## Results for crystals that contain mercury: density, formation energy and minimum optical phonon frequency

Below are the density, formation energy and minimum optical phonon frequency of 9 crystals that contain mercury. None of these values is measured: each was calculated with LDA, using VASP 6.6.1.

| crystal | structure | density (g/cm³) | formation energy (eV/atom) | min. optical phonon at Γ (cm⁻¹) |
|---|---|---|---|---|
| Hg3Te2Se | P3m1 | 8.15 | -0.1437 | 19 |
| CdHgTeS | P3m1 | 6.82 | -0.2823 | 21 |
| MgCd2HgTe4 | Pm | 6.03 | -0.4185 | 22 |
| HgCdTe2 | P3m1 | 7.06 | -0.2413 | 23 |
| HgS | P6_3mc | 7.77 | -0.2450 | 23 |
| HgCdSe2 | P-4m2 | 7.04 | -0.3596 | 27 |
| ZnHgSe2 | P3m1 | 7.10 | -0.3881 | 29 |
| CdHgS2 | P-4m2 | 6.41 | -0.4577 | 34 |
| ScHgPd2 | Heusler | 11.50 | -0.7134 | 110 |

Hg3Te2Se has the highest formation energy in the table, at -0.1437 eV/atom, whereas the lowest formation energy belongs to ScHgPd2, at -0.7134 eV/atom. There is a general tendency for the minimum optical phonon frequency to fall as the formation energy rises: a higher formation energy mostly goes with a lower minimum optical phonon frequency. HgCdTe2 and CdHgTeS go against this tendency. The formation energy is higher for HgCdTe2 (-0.2413 eV/atom) than for CdHgTeS (-0.2823 eV/atom), whereas the minimum optical phonon frequency of HgCdTe2, 23 cm⁻¹, is higher than that of CdHgTeS, 21 cm⁻¹. The 4 crystals that contain tellurium have a mean formation energy of -0.2714 eV/atom, compared with -0.4328 eV/atom for the others.